Using GPAW 26.7.0 with PW91, we calculated the Fermi velocity, density of states near the Fermi level, mean nearest-neighbour distance and band gap for 11 crystals that contain hafnium. The table shows what came out.

| crystal | structure | mean Fermi velocity (×10⁵ m/s) | DOS within 0.2 eV of the Fermi level (states/eV per atom) | mean nearest-neighbour distance (Å) | band gap (eV) |
|---|---|---|---|---|---|
| HfSi | Cmmm | 5.06 | 0.47 | 2.719 | 0.00 |
| HfTaCN | P3m1 | 4.83 | 0.20 | 2.237 | 0.00 |
| HfTaC2 | P4/mmm | 7.81 | 0.27 | 2.274 | 0.00 |
| HfNbCN | P3m1 | 4.65 | 0.18 | 2.238 | 0.00 |
| HfGa2 | P6/mmm | 6.62 | 0.37 | 2.650 | 0.00 |
| HfWC2 | P4/mmm | 7.53 | 0.36 | 2.240 | 0.00 |
| HfCo | CsCl type | 3.73 | 0.87 | 2.740 | 0.00 |
| ZrHfCN | P3m1 | 5.09 | 0.32 | 2.305 | 0.00 |
| HfCu | CsCl type | 2.49 | 1.51 | 2.807 | 0.00 |
| HfC2 | P6/mmm | 8.77 | 0.28 | 2.070 | 0.00 |
| HfAlC2 | P4/mmm | 4.27 | 0.61 | 2.245 | 0.00 |

- On the whole, the mean nearest-neighbour distance goes up with the density of states near the Fermi level: where the density of states near the Fermi level is higher, the mean nearest-neighbour distance tends to be larger too.
- HfWC2 and HfTaC2 go against this. Although HfWC2 has the higher density of states near the Fermi level of the two, 0.36 states/eV per atom against 0.27 states/eV per atom, its mean nearest-neighbour distance is smaller, 2.240 Å against 2.274 Å.
- A similar exception appears for HfC2 and HfNbCN. Here the density of states near the Fermi level of HfC2 is higher, 0.28 states/eV per atom against 0.18 states/eV per atom for HfNbCN, but the mean nearest-neighbour distance of HfC2 is smaller: 2.070 Å compared with 2.238 Å.
- The largest mean nearest-neighbour distance belongs to HfCu (2.807 Å). The smallest mean nearest-neighbour distance belongs to HfC2 (2.070 Å).